The following table gives volume per atom and density for 17 crystals of four elements, as calculated by SevenNet 0.13.0 at the SevenNet-0 level. Unlike the other columns, mean atomic mass does not come from the calculations but from the formula.

```
crystal      structure  volume per atom (Å³)  mean atomic mass (u)  density (g/cm³)
AlIn2Sb2P           Cm                30.852                    89            4.764
Zn2Sn2SbAs3         C2                27.707                    89            5.354
Ga4Sb2AsP           Cm                25.691                    79            5.076
NbPb2BiO6         Pmm2                17.683                    81            7.628
HfTiSi2Ge2          C2                16.036                    71            7.383
CeGaNi2P          I4mm                15.559                    72            7.646
Sr2NbInO6         Amm2                14.514                    48            5.480
BaSn2PbO6     P4_2/mcm                14.373                    68            7.832
VW3Si4Ge4         Imm2                14.322                    84            9.713
Ba2NbFeO6         Amm2                14.054                    52            6.137
YbWSnO6           P4mm                13.893                    64            7.591
BaSrTi2O6         Pmm2                12.937                    42            5.348
ZrHfSn2O8         P2_1                12.851                    53            6.839
Hf2GeSnO8         Imm2                11.978                    56            7.813
Mn6GaInC2       P4/mmm                11.650                    54            7.671
ZrHf2SiO8         Pmm2                10.785                    50            7.753
SrZrAl2O6         Imm2                10.597                    33            5.152
```

A higher mean atomic mass mostly goes with a larger volume per atom. The tendency does not hold for Hf2GeSnO8 compared with Sr2NbInO6. Although Hf2GeSnO8 has the higher mean atomic mass (56 u, against 48 u for Sr2NbInO6), its volume per atom of 11.978 Å³ is smaller than the 14.514 Å³ of Sr2NbInO6.

Whether each crystal can be synthesised is not determined by calculations of this kind, and some of them are hypothetical.